I calculated band gap and volume per atom for 10 crystals that contain zinc with r2SCAN, using VASP. The results are collected in the table below. The mean atomic mass is not a result of the calculations. It follows directly from the formula.

```
crystal          structure  band gap (eV)  mean atomic mass (u)  volume per atom (Å³)
ZnCuSi2O6               R3            0.0                  28.1                 8.937
Zn2Ga3InO8            R-3m            2.6                  41.6                10.977
ZnS            zinc blende            2.7                  48.7                19.564
Zn3BeSe4             P-43m            2.5                  65.1                21.277
Zn3Cd2Se2S3            R3m            1.7                  67.5                23.121
Zn2TeS                 R3m            0.8                  72.6                23.970
Zn2TeSe             Pmc2_1            1.6                  84.3                25.547
Zn3BeTe4               R3m            2.1                  89.4                27.126
MgZn2CdTe2Se2         Cmm2            1.4                  85.1                28.139
ZnHgTeSe              P3m1            0.0                 118.1                29.002
```

Sorting by mean atomic mass shows a tendency: the crystals with a higher mean atomic mass mostly have a larger volume per atom. This does not hold for Zn3BeTe4 and MgZn2CdTe2Se2. Although Zn3BeTe4 has the higher mean atomic mass (89.4 u against 85.1 u), its volume per atom of 27.126 Å³ is smaller than that of MgZn2CdTe2Se2, 28.139 Å³. The largest volume per atom in the table belongs to ZnHgTeSe (29.002 Å³), the smallest to ZnCuSi2O6 (8.937 Å³).